Calculated density and volume per atom for crystals of space group I4_1/amd

The table below lists density and volume per atom for 9 crystals of space group I4_1/amd, calculated with revPBE in VASP. The mean atomic mass needs no calculation, since it follows from the formula of each crystal.

```
crystal  density (g/cm³)  volume per atom (Å³)  mean atomic mass (u)
HfSiO4               6.7                  11.1                  45.1
Co                   8.5                  11.5                  58.9
Ni                   8.0                  12.2                  58.7
Cu                   7.7                  13.6                  63.5
Pd                  10.3                  17.2                 106.4
Pt                  18.6                  17.4                 195.1
Au                  16.2                  20.1                 197.0
Li                   0.6                  20.9                   6.9
Sn                   6.8                  29.0                 118.7
```

Of all entries, Pt shows the highest density (18.6 g/cm³) and Li the lowest (0.6 g/cm³). There is a tendency for mean atomic mass and density to go up together, with some exceptions. The tendency does not hold for Sn and Co. Although Sn has the higher mean atomic mass, 118.7 u compared with 58.9 u, its density of 6.8 g/cm³ is lower than the 8.5 g/cm³ of Co. One might expect Sn to be denser than Co, given its heavier atoms. It is less dense because its atoms take up more room: 29.0 Å³ per atom versus 11.5 Å³. With density being mean atomic mass over volume per atom, that is the full explanation. Measured volumes are usually slightly smaller than those from revPBE, so the calculated densities tend to be slightly too low.